### The transverse speed of sound, density of states near the Fermi level, elastic constant C11 and volume per atom of crystals that contain potassium from calculation

The following table gives 6 crystals that contain potassium together with their transverse speed of sound, density of states near the Fermi level, elastic constant C11 and volume per atom, as obtained from PBE calculations run in the unnamed code.

```
crystal	structure	transverse speed of sound (km/s)	DOS within 0.2 eV of the Fermi level (states/eV per atom)	C11 (GPa)	volume per atom (Å³)
K2RuMoO6	P4/mmm	4.6	0.3	347.5	12.2
K2OsMoO6	P4/mmm	4.2	0.3	371.2	12.2
K2IrMoO6	P4/mmm	4.0	0.4	314.6	12.3
KLaNb2O6	P4/mmm	3.8	0.3	333.6	13.3
KHf2TiO6	Fm-3m	3.5	0.4	344.4	13.9
KPd2As2	P4/mmm	1.8	0.6	108.0	21.0
```

At one end of the range is K2OsMoO6, whose elastic constant C11 is highest in the table at 371.2 GPa, and at the other end is KPd2As2, whose elastic constant C11 is lowest, at 108.0 GPa. A higher density of states near the Fermi level and a lower elastic constant C11 tend to go together in these crystals, even if not every crystal fits the pattern. KHf2TiO6 and KLaNb2O6 are an example that does not fit. Although the density of states near the Fermi level of KHf2TiO6 is higher (0.4 states/eV per atom, versus 0.3 states/eV per atom for KLaNb2O6), its elastic constant C11 is higher (344.4 GPa, versus 333.6 GPa). Averaged over the 3 crystals that contain molybdenum, the elastic constant C11 is 344.4 GPa. For the remaining crystals the average is 262.0 GPa.